Table: mean nearest-neighbour distance and density of crystals that contain platinum

This table holds the calculated mean nearest-neighbour distance and density of 12 crystals that contain platinum. The calculations were done in SevenNet 0.13.0 at the SevenNet-l3i5 level. Unlike the other columns, the mean atomic mass is simply worked out from the formula.

```
crystal             mean atomic mass (u)  mean nearest-neighbour distance (Å)  density (g/cm³)
In6PtGe2O9 (Fm-3m)                  65.2                                 2.06             7.26
CoPd2PtSi4 (Pm)                     72.4                                 2.37             8.41
AlCuPt2 (I-4m2)                    120.2                                 2.64            13.85
TiPt (Pmma)                        121.5                                 2.75            12.84
La2AlPtSn2 (Imm2)                  122.9                                 2.88             7.62
NiPt5Si2Ge2 (Cm)                   123.6                                 2.47            13.32
Fe2PtIr (P4/mmm)                   124.7                                 2.64            15.08
Rb2PtI6 (Fm-3m)                    125.3                                 3.02             4.88
AgPt (P4/mmm)                      151.5                                 2.81            14.97
Au2Pt (I4/mmm)                     196.3                                 2.87            18.86
PtPb (P6/mmm)                      201.1                                 2.92            13.84
PtBi2 (CdI2 type)                  204.3                                 2.80            12.22
```

Rb2PtI6 has the largest mean nearest-neighbour distance of all entries (3.02 Å), while In6PtGe2O9 has the smallest (2.06 Å). In most cases, the crystal with the higher mean atomic mass also has the larger mean nearest-neighbour distance.

An exception: PtBi2 has a mean atomic mass of 204.3 u and Rb2PtI6 one of 125.3 u, so the mean atomic mass of PtBi2 is higher. Even so, the mean nearest-neighbour distance of PtBi2 (2.80 Å) is smaller than that of Rb2PtI6 (3.02 Å). Compare NiPt5Si2Ge2 and Rb2PtI6: with a mean atomic mass of 123.6 u and 125.3 u, they are very close, yet the mean nearest-neighbour distance is 2.47 Å for one and 3.02 Å for the other.